PBEsol calculations in the unnamed plane-wave code gave the maximum atomic spin moment and density of states near the Fermi level listed here for 6 films that contain gadolinium.

```
crystal,crystal structure,film,max. spin moment of an atom (μB),DOS within 0.2 eV of the Fermi level (states/eV per atom)
GdY5(010),Amm2,3.6 Å,7.33,2.884
LaGdPt6(111),–,"9 Å, La at the surface",6.90,0.927
GdScPt6(111),–,"9 Å, Sc at the surface",6.90,0.967
GdPt3(111),Cu3Au type,4.7 Å,6.91,1.062
Gd10Y5Au3Te12(001),–,"9 Å, Gd at the surface",6.96,1.757
GdZrPt6(111),–,"9 Å, Zr at the surface",6.90,0.928
```

The density of states near the Fermi level ranged from 0.927 states/eV per atom for LaGdPt6(111) to 2.884 states/eV per atom for GdY5(010). On the whole, a larger maximum atomic spin moment went with a higher density of states near the Fermi level in this table.